**Table of ionisation energy, mean nearest-neighbour distance and minimum direct gap for films with (010) faces**

Below you'll find 14 films with (010) faces with their ionisation energy, mean nearest-neighbour distance and minimum direct gap. These are calculated values. The method was r2SCAN, run in VASP.

| crystal | crystal structure | film | ionisation energy (eV) | mean nearest-neighbour distance (Å) | minimum direct gap (eV) |
|---|---|---|---|---|---|
| PbTe(010) | NiAs type | 11.6 Å | 4.849 | 3.18 | 0.664 |
| Sr3As4(010) | Fdd2 | 13.3 Å | 3.477 | 2.77 | 0.935 |
| ZnCdHgTe3(010) | Imm2 | 9.0 Å | 5.321 | 2.71 | 1.457 |
| Sr3P4(010) | Fdd2 | 8.6 Å | 3.244 | 2.58 | 1.272 |
| Cd3Se2S(010) | Cmc2_1 | 3.7 Å | 5.879 | 2.51 | 2.221 |
| AlInBSb3(010) | Cm | 6.2 Å | 4.925 | 2.44 | 0.491 |
| Al4Sb2AsP(010) | Cm | 4.1 Å | 5.740 | 2.41 | 2.207 |
| MgZn2CdS4(010) | Cm | 5.9 Å | 6.382 | 2.33 | 3.046 |
| AlGaS3(010) | Cc | 12.8 Å | 6.704 | 2.23 | 2.554 |
| HfO2(010) | P2_1/c | 10.3 Å | 3.772 | 2.02 | 2.266 |
| GaAlN2(010) | Cm | 6.3 Å | 6.060 | 1.84 | 2.744 |
| SrSO3(010) | P2_1/m | 7.9 Å | 5.917 | 1.73 | 4.674 |
| PbSO3(010) | P2_1/m | 8.1 Å | 6.213 | 1.73 | 2.981 |
| CaCd2C3N6(010) | C2/m | 10.7 Å | 5.485 | 1.50 | 3.132 |

- Crystals with a larger minimum direct gap mostly have a smaller mean nearest-neighbour distance. It is a tendency, not a strict rule.
- Compare ZnCdHgTe3(010) with AlInBSb3(010). ZnCdHgTe3(010) has the larger minimum direct gap of the two, 1.457 eV against 0.491 eV. Its mean nearest-neighbour distance is still larger, 2.71 Å against 2.44 Å.
- MgZn2CdS4(010) and HfO2(010) also go against the tendency. With 3.046 eV against 2.266 eV, MgZn2CdS4(010) has the larger minimum direct gap. Its mean nearest-neighbour distance of 2.33 Å is still larger than the 2.02 Å of HfO2(010).
- PbTe(010) comes out with the largest mean nearest-neighbour distance, 3.18 Å. At the other end is CaCd2C3N6(010), with 1.50 Å.